The table below lists the effective electron mass, lattice parameter a and density of 7 crystals of space group Fd-3m that contain oxygen, as calculated with PBE in SIESTA. Volumes calculated with PBE tend to be slightly larger than measured ones, so the densities are correspondingly a little too low.

```
crystal,electron mass (mₑ),a (Å),density (g/cm³)
TiO2,0.932,8.381,1.802
SiO2,1.701,7.521,1.876
Y2Ge2O7,0.306,10.080,5.644
Ga2Ge2O7,0.142,9.644,5.875
In2Ge2O7,0.141,9.956,6.555
Lu2Ge2O7,0.286,9.994,8.082
Ta2Pb2O7,1.018,10.837,9.271
```

The table shows a broad tendency for the lattice parameter a to follow the density: where the density is higher, the lattice parameter a is usually larger too. In2Ge2O7 departs from this trend. Its density is higher than that of Y2Ge2O7 (6.555 g/cm³ against 5.644 g/cm³), yet its lattice parameter a is smaller (9.956 Å against 10.080 Å).